**Computed band gaps of crystals of three elements**

The following table gives the band gaps of 6 crystals of three elements. The values are results of PBE+D3 calculations carried out in SIESTA. No relaxation was performed at this stage. The structures had already been relaxed with PBEsol. The column of mean atomic mass derives from the formula alone, not from the calculations.

| crystal | structure | band gap (eV) | mean atomic mass (u) |
|---|---|---|---|
| GaAlN2 | Pmn2_1 | 3.049 | 31 |
| GaInAs2 | P3m1 | 0.000 | 84 |
| Ga4As3P | Pm | 0.890 | 67 |
| MgGeN2 | P3m1 | 0.193 | 31 |
| Al5In3N8 | P3m1 | 0.561 | 37 |
| CsPbBr3 | I4/mcm | 1.741 | 116 |

GaAlN2 shows the largest band gap in the table (3.049 eV), GaInAs2 the smallest (0.000 eV). No clear relation between the mean atomic mass and the band gap appears in this table. With PBE+D3, calculated band gaps generally fall short of those found by measurement.